Calculations with PBE in Quantum ESPRESSO 7.5 give the mean nearest-neighbour distance, degree of spin polarisation near the Fermi level, density and formation energy of the 6 crystals of space group R3m shown in the table. Densities from PBE are usually slightly too low, because the volumes it gives are slightly larger than measured.

| crystal | mean nearest-neighbour distance (Å) | degree of spin polarisation (%) | density (g/cm³) | formation energy (eV/atom) |
|---|---|---|---|---|
| LiFeO2 | 2.07 | 13 | 4.1 | -1.47 |
| TiV3O6 | 1.77 | 31 | 2.5 | -2.14 |
| Al3CoN | 1.90 | 36 | 3.9 | -0.11 |
| Cs2RhI3Cl3 | 2.80 | 63 | 4.0 | -1.08 |
| Co2Cu2Ag | 2.55 | 68 | 9.1 | 0.26 |
| FeNi2Pt | 2.53 | 69 | 12.1 | -0.01 |

A higher density tends to go with a higher formation energy. The tendency does not hold for LiFeO2 and Al3CoN: the density of LiFeO2 is higher (4.1 g/cm³ against 3.9 g/cm³), while its formation energy is lower (-1.47 eV/atom against -0.11 eV/atom). The highest density, 12.1 g/cm³, belongs to FeNi2Pt, the lowest, 2.5 g/cm³, to TiV3O6.